# Computed minimum direct gaps for crystals that contain chlorine

For 8 crystals that contain chlorine I calculated minimum direct gaps with PBE+D3(BJ). The runs were done in Quantum ESPRESSO 7.5, and the results are in the table. Structures were not relaxed at this level but taken from a PBEsol relaxation. Mean atomic mass comes from the formula alone, not from the calculations.

| crystal | structure | mean atomic mass (u) | minimum direct gap (eV) |
|---|---|---|---|
| CsCuCl3 | C222_1 | 60.6 | 0.47 |
| Li4PCl | R-3m | 15.7 | 0.79 |
| AgCl | zinc blende | 71.7 | 1.19 |
| AgCl | wurtzite | 71.7 | 1.20 |
| Rb2SnCl6 | Fm-3m | 55.8 | 2.47 |
| Na3BrCl2 | P-6m2 | 36.6 | 3.99 |
| Na5BrCl4 | R-3m | 33.7 | 4.32 |
| RbCl | CsCl type | 60.5 | 5.23 |

Of all entries, RbCl has the largest minimum direct gap, at 5.23 eV. CsCuCl3 has the smallest, at 0.47 eV. In this set, mean atomic mass does not follow minimum direct gap in any clear way.